The table lists 6 films that contain chlorine. For each one it gives the band gap and electron affinity. All values were calculated with LDA in Quantum ESPRESSO. These calculations start from structures that were already relaxed with r2SCAN.

\begin{tabular}{lrrrr}
\hline
crystal & crystal structure & film & band gap (eV) & electron affinity (eV) \\
\hline
CsClO3(11-20) & R3m & 6.3 Å & 5.29 & 1.272 \\
SrCl2(110) & fluorite & 22.0 Å & 4.37 & 1.999 \\
BaCl2(010) & Pnma & 9.4 Å & 4.79 & 2.082 \\
Li2HCl(11-20) & R-3m & 15.0 Å & 3.48 & 2.131 \\
CsICl2(10-10) & R-3m & 7.2 Å & 2.04 & 4.037 \\
AgCl(001) & rock salt & 8.2 Å & 0.87 & 4.950 \\
\hline
\end{tabular}

Crystals with a larger band gap mostly have a smaller electron affinity. The rule is not strict, though. BaCl2(010) and SrCl2(110) go against the trend. The band gap is 4.79 eV for BaCl2(010) and 4.37 eV for SrCl2(110). But the electron affinity is 2.082 eV for BaCl2(010) and 1.999 eV for SrCl2(110), so it is larger for BaCl2(010). The band gap ranges from 0.87 eV for AgCl(001) up to 5.29 eV for CsClO3(11-20).